The density, mean nearest-neighbour distance and formation energy of 18 crystals that contain oxygen were obtained from r2SCAN calculations run in VASP 6.6.1, and the results are tabulated here.

| crystal | density (g/cm³) | mean nearest-neighbour distance (Å) | formation energy (eV/atom) |
|---|---|---|---|
| HfTiO (P2/c) | 9.8 | 2.197 | -1.93 |
| WGeO4 (P4/mmm) | 9.2 | 2.100 | -1.54 |
| LuNbPb2O6 (P4/mmm) | 9.0 | 2.178 | -2.42 |
| MgHg3O4 (P-4m2) | 8.9 | 2.160 | -0.88 |
| BaBiO3 (C2/m) | 7.9 | 2.267 | -2.03 |
| LuSbO3 (R-3) | 7.5 | 2.056 | -2.57 |
| La2Al3BiO9 (P-3m1) | 7.3 | 2.041 | -3.21 |
| Sr2TaGaO6 (I4/m) | 7.0 | 2.115 | -3.08 |
| BaSr2Sn3O9 (P-3m1) | 6.6 | 2.204 | -2.49 |
| Sr2HfTiO6 (P4/mmm) | 6.4 | 2.138 | -3.59 |
| LaNbSn2O6 (R-3) | 6.1 | 2.101 | -2.44 |
| BaNbAl2O6 (I-42m) | 6.0 | 2.017 | -2.83 |
| Ba3SrCu4O8 (Cm) | 5.7 | 2.061 | -1.89 |
| Ca2PbO4 (I4/mmm) | 5.5 | 2.121 | -2.13 |
| YScNb2O8 (P2) | 5.1 | 1.954 | -3.44 |
| Y3AlO6 (R-3) | 5.0 | 2.087 | -3.62 |
| VInO4 (Cmcm) | 4.7 | 1.781 | -2.31 |
| MnH4Br2O2 (C2/m) | 3.1 | 1.411 | -1.17 |

The density ranged from 3.1 g/cm³ for MnH4Br2O2 to 9.8 g/cm³ for HfTiO. In most cases, a higher density went with a larger mean nearest-neighbour distance. WGeO4 and BaSr2Sn3O9 went against this. With a density of 9.2 g/cm³, WGeO4 exceeded BaSr2Sn3O9, at 6.6 g/cm³, yet the mean nearest-neighbour distance of WGeO4 was 2.100 Å and thus smaller than the 2.204 Å of BaSr2Sn3O9. Another exception concerned La2Al3BiO9 and Ca2PbO4. Although La2Al3BiO9 had the higher density, at 7.3 g/cm³ against 5.5 g/cm³, its mean nearest-neighbour distance was smaller, at 2.041 Å against 2.121 Å for Ca2PbO4.